# Results for crystals that contain hafnium: band gaps

For 10 crystals that contain hafnium, the band gaps were calculated with optB88-vdW using SIESTA 5.4.2. The results are collected in the following table. The crystal structures used in these calculations had previously been relaxed with r2SCAN+D3(BJ). The mean atomic mass listed in the table is not a result of the calculations but follows directly from the chemical formula.

| crystal | structure | mean atomic mass (u) | band gap (eV) |
|---|---|---|---|
| ZrHfMo4O16 | C2/m | 41.34 | 2.91 |
| HfMo2O8 | C2/m | 45.31 | 2.99 |
| HfSnSe2S2 | P3m1 | 86.54 | 0.65 |
| HfSeS | C2/m | 96.51 | 0.77 |
| HfSeS | P2_1/m | 96.51 | 0.75 |
| HfWSe3S | P3m1 | 105.22 | 0.00 |
| ZrHfTeSe3 | P3m1 | 105.70 | 0.00 |
| HfTeSe | P2_1/m | 128.35 | 0.00 |
| HfPtTe4 | P2/m | 147.33 | 0.00 |
| Hf3Te2 | I4/mmm | 158.13 | 0.00 |

As a rule, the crystals whose mean atomic mass is higher are those whose band gap is smaller. The tendency is not without exceptions. The tendency does not hold for HfSeS (C2/m) and HfSnSe2S2: with 96.51 u the mean atomic mass of HfSeS (C2/m) is higher than the 86.54 u of HfSnSe2S2, while the band gap of HfSeS (C2/m), 0.77 eV, is larger than that of HfSnSe2S2, 0.65 eV.